Calculated lattice parameter a and density of crystals of space group Imm2 that contain platinum

The calculations covered 7 crystals of space group Imm2 that contain platinum. They were done in the unnamed plane-wave code with PBEsol. The table records the lattice parameter a and density for each.

```
crystal    a (Å)  density (g/cm³)
TiAu3Pt5   3.921           19.135
EuZn2AlPt  4.008            8.943
TiAu7Pt    4.009           17.993
HfAu7Pt    4.154           18.901
ZrAu7Pt    4.173           17.880
EuAlGa2Pt  4.186            8.888
EuAlPtGe2  4.237            8.905
```

EuAlPtGe2 had the largest lattice parameter a in the table, 4.237 Å. TiAu3Pt5 had the smallest, 3.921 Å. Density and lattice parameter a tended to move in opposite directions. A higher density usually came with a smaller lattice parameter a.

HfAu7Pt went against this. Its density was higher than that of EuZn2AlPt (18.901 g/cm³ against 8.943 g/cm³). Yet its lattice parameter a was larger: 4.154 Å against 4.008 Å. We followed one group downward: TiAu7Pt 4.009 Å, ZrAu7Pt 4.173 Å, HfAu7Pt 4.154 Å. The lattice parameter a changed direction along the way.